For 15 point defects in crystals that contain carbon, the change in volume per atom and density of states near the Fermi level given below were obtained from PBEsol calculations performed in Quantum ESPRESSO.

```
crystal	crystal structure	defect	change in volume (%)	DOS within 0.4 eV of the Fermi level (states/eV per atom)
TaMoCN	R3m	Ge-doped, cell of 28 atoms	4.32	0.4
TaNb3C2N2	Pm	25% B	1.36	0.6
HfTaC2	P4/mmm	F-doped, cell of 32 atoms	1.25	0.3
ScTaCO	P-6m2	B-doped, cell of 32 atoms	0.84	0.2
Zr4C3N	R-3m	B-doped, cell of 32 atoms	0.64	0.2
Si4Ge3C	R3m	6.25% Al	0.46	0.1
Ti4CN3	Pmmm	8.33% O	0.29	0.4
HfNb2CN2	P-3m1	Zr-doped, cell of 24 atoms	0.23	0.4
Ti4CN	I-4m2	O-doped, cell of 30 atoms	-0.13	0.6
La2Hf3CN4	R-3m	25% O	-0.51	0.3
ZrTa3C4	C2/m	16.7% W	-0.93	0.3
Ti4Al2BC	P-3m1	O-doped, cell of 32 atoms	-0.93	0.6
Zr3Ta3Al2C4	P-3m1	25% N	-1.26	0.3
TaNbC	P3m1	25% V	-2.59	0.4
MoC	WC type	12.5% Mn	-2.67	0.3
```

- The smallest change in volume per atom in the table is that of MoC with 12.5% Mn (-2.67 %), and the largest change in volume per atom is that of Ge-doped TaMoCN (4.32 %).
- Sorting the crystals by density of states near the Fermi level does not produce any clear ordering in change in volume per atom.
- The 7 crystals that contain nitrogen have a mean change in volume per atom of 0.89 %, the others one of -0.73 %.